Computed bulk modulus, shear modulus, density and volume per atom for crystals of space group C2/m

For 10 crystals of space group C2/m, we calculated the bulk modulus, shear modulus, density and volume per atom. The calculations used SevenNet-0+D3(BJ) and were carried out in SevenNet.

```
crystal    bulk modulus (GPa)  shear modulus (GPa)  density (g/cm³)  volume per atom (Å³)
BiBr3                   11.52                    6            5.370                  34.7
Na2CeYSe4               40.72                   22            4.798                  25.6
Sn2Se3S                 36.74                   15            5.784                  24.2
Sn3Se2S4                26.78                   15            5.011                  23.6
PtSnSe2S2               34.59                   12            6.749                  22.0
Hf2SnS6                 41.23                   22            5.674                  21.7
PtSn2S6                 33.67                   16            5.582                  20.7
Zn2GeSnO6              118.72                   63            6.007                  11.6
Sc4AlN5                230.07                  118            4.331                  10.6
AlGaCu2O4              169.77                   58            5.671                  10.5
```

As a rule, the shear modulus is higher where the bulk modulus is higher. The tendency does not hold for Sn2Se3S and PtSn2S6. Of the two, Sn2Se3S has the higher bulk modulus, at 36.74 GPa compared with 33.67 GPa. But its shear modulus of 15 GPa is lower than the 16 GPa of PtSn2S6. The mean shear modulus comes to 16 GPa for the 5 crystals that contain sulfur. It comes to 53 GPa for all the others.